## Band gaps of crystals of three elements

Table 1 gives calculated values of band gaps for 12 crystals of three elements. The calculations used r2SCAN+D4 and were run in the unnamed plane-wave code. Mean atomic masses are fixed by the composition. They do not depend on the calculations.

```json
[
  {"crystal": "CsPbI3", "structure": "cubic perovskite", "band gap (eV)": 1.7, "mean atomic mass (u)": 144.16},
  {"crystal": "BiVO4", "structure": "I4_1/a", "band gap (eV)": 2.4, "mean atomic mass (u)": 53.99},
  {"crystal": "AgNO3", "structure": "R3m", "band gap (eV)": 2.0, "mean atomic mass (u)": 33.97},
  {"crystal": "CdAl2O4", "structure": "spinel", "band gap (eV)": 3.5, "mean atomic mass (u)": 32.91},
  {"crystal": "LiNbO3", "structure": "R-3", "band gap (eV)": 4.4, "mean atomic mass (u)": 29.57},
  {"crystal": "Na2MoO4", "structure": "spinel", "band gap (eV)": 4.9, "mean atomic mass (u)": 29.42},
  {"crystal": "MnV2O6", "structure": "C2/m", "band gap (eV)": 0.6, "mean atomic mass (u)": 28.09},
  {"crystal": "MgV2O6", "structure": "C2/m", "band gap (eV)": 3.0, "mean atomic mass (u)": 24.69},
  {"crystal": "NH4I", "structure": "P4/nmm", "band gap (eV)": 4.2, "mean atomic mass (u)": 24.16},
  {"crystal": "K2CO3", "structure": "C2/c", "band gap (eV)": 4.7, "mean atomic mass (u)": 23.03},
  {"crystal": "BeSO4", "structure": "I-4", "band gap (eV)": 8.0, "mean atomic mass (u)": 17.51},
  {"crystal": "NH4Br", "structure": "P4/nmm", "band gap (eV)": 4.9, "mean atomic mass (u)": 16.32}
]
```

- Crystals with a larger band gap tend to have a lower mean atomic mass.
- BiVO4 runs against this tendency when compared with MnV2O6. Its band gap is larger, with 2.4 eV as opposed to 0.6 eV. Its mean atomic mass, however, is higher, with 53.99 u as opposed to 28.09 u.
- Of the crystals listed, BeSO4 has the largest band gap, at 8.0 eV. The smallest band gap belongs to MnV2O6, at 0.6 eV.